### Net spin moments per atom of crystals of two elements: calculated values

Using GPAW 26.7.0 with WC, I calculated the net spin moments per atom of 8 crystals of two elements, and these are the values. The calculations start from structures previously relaxed with PBEsol. Unlike the other columns, the mean atomic mass follows directly from the formula.

| crystal | structure | mean atomic mass (u) | net moment per atom (μB) |
|---|---|---|---|
| VO2 | Pnma | 27.6 | 0.33 |
| Fe5Co3 | Im-3m | 57.0 | 2.25 |
| FeNi | CsCl type | 57.3 | 1.71 |
| FeGe | P6/mmm | 64.2 | 0.63 |
| Zr3V | Fm-3m | 81.2 | 0.45 |
| Co3Ir | Pmm2 | 92.3 | 1.13 |
| HfFe2 | P6_3/mmc | 96.7 | 0.94 |
| Ta7Fe6 | R-3m | 123.2 | 0.49 |

The net spin moment per atom and the mean atomic mass do not appear to be related in any clear way here. Of all entries, Fe5Co3 shows the largest net spin moment per atom, at 2.25 μB, while the smallest net spin moment per atom belongs to VO2, at 0.33 μB.